### Crystals of space group P3m1 that contain nitrogen, with estimated Vickers hardness, longitudinal speed of sound and elastic constant C12

For each of 15 crystals of space group P3m1 that contain nitrogen, estimated Vickers hardness, longitudinal speed of sound and elastic constant C12 are given. These were obtained with MACE-MPA-0, run in MACE.

```
crystal     estimated Vickers hardness (GPa)  longitudinal speed of sound (km/s)  C12 (GPa)
AlGa2N3                                15.18                               7.622      93.37
Al2Ga3InN6                             13.71                               7.289      98.32
AlB3P2N2                               12.74                               9.591     151.43
Al2Ga4PN5                              10.63                               6.863      77.94
AlIn3N4                                 8.88                               5.891      91.45
Al2In4PN5                               7.04                               5.684      79.82
AlGa2As2N                               5.01                               5.107      55.00
GaIn3As2N2                              4.73                               4.447      54.24
Al6As3P2N                               4.17                               6.226      73.76
Al2Ga4As5N                              4.14                               4.887      64.66
In6As3P2N                               3.40                               4.183      55.36
Ga6Sb2P3N                               2.97                               4.281      56.49
In6As5N                                 2.88                               3.902      48.62
In6Sb2P3N                               2.22                               3.824      50.37
AlIn3Sb3N                               0.80                               3.173      53.18
```

The longitudinal speed of sound ranges from 3.173 km/s for AlIn3Sb3N to 9.591 km/s for AlB3P2N2. A higher estimated Vickers hardness mostly goes with a higher longitudinal speed of sound here. Compare Al2In4PN5 (estimated Vickers hardness 7.04 GPa, longitudinal speed of sound 5.684 km/s) with Al6As3P2N (estimated Vickers hardness 4.17 GPa, longitudinal speed of sound 6.226 km/s). Al2In4PN5 has the higher estimated Vickers hardness, yet the lower longitudinal speed of sound. Averaged over the 3 crystals that contain antimony, the longitudinal speed of sound is 3.759 km/s. Over the remaining crystals it is 5.974 km/s.

These calculations do not establish that every crystal listed can be made. Some of them exist only on paper.